# Maximum gap near the Fermi level and substitution energy across a set of antimony-doped crystals

For 13 antimony-doped crystals, we calculated the maximum gap near the Fermi level and substitution energy with PBEsol in VASP, and the results are listed in the table.

| crystal | crystal structure | defect | max. gap near the Fermi level (eV) | substitution energy (eV) |
|---|---|---|---|---|
| KMgF3 | cubic perovskite | Sb-doped, cell of 35 atoms | 3.2 | 7.568 |
| HfSnO4 | Cmmm | Sb-doped, cell of 24 atoms | 1.5 | 7.220 |
| HfTi2VO8 | P2 | Sb-doped, cell of 48 atoms | 1.8 | 6.517 |
| TiSi4C5 | R3m | Sb-doped, cell of 40 atoms | 1.5 | 3.325 |
| Zn4CdSe4S | R3m | Sb-doped, cell of 30 atoms | 0.8 | 2.435 |
| HfSiC2 | P6_3mc | Sb-doped, +0.8% biaxial strain in the (0001) plane, cell of 32 atoms | 0.8 | 2.382 |
| Pb6Te5Se | P-3m1 | Sb-doped, cell of 36 atoms | 0.4 | 1.207 |
| Al4As3P | Amm2 | Sb-doped, cell of 32 atoms | 1.1 | 0.950 |
| SiGe2 | C2/m | Sb-doped, +0.5% biaxial strain in the (001) plane, cell of 36 atoms | 0.4 | 0.785 |
| TaBiO4 | P-1 | Sb-doped, cell of 24 atoms | 2.7 | 0.266 |
| ZrSnSe4 | – | Sb-doped, sheet, cell of 36 atoms | 0.3 | 0.200 |
| Li3Bi | P6_3/mmc | Sb-doped, cell of 24 atoms | 0.4 | -0.342 |
| LiGaPb2O6 | P-31m | Sb-doped, cell of 30 atoms | 0.5 | -3.342 |

If we sort the table by substitution energy, Sb-doped KMgF3 comes out on top with 7.568 eV and Sb-doped LiGaPb2O6 at the bottom with -3.342 eV. In most cases, going to a crystal with a higher substitution energy also brings a larger maximum gap near the Fermi level. Sb-doped Zn4CdSe4S and Sb-doped TaBiO4 run against this: Sb-doped Zn4CdSe4S has the higher substitution energy (2.435 eV against 0.266 eV), yet its maximum gap near the Fermi level is smaller (0.8 eV against 2.7 eV). The mean substitution energy is 5.373 eV for the 3 crystals that contain hafnium and 1.305 eV for all the others. All defects here are neutral. Their energies refer to atoms exchanged with the pure elements.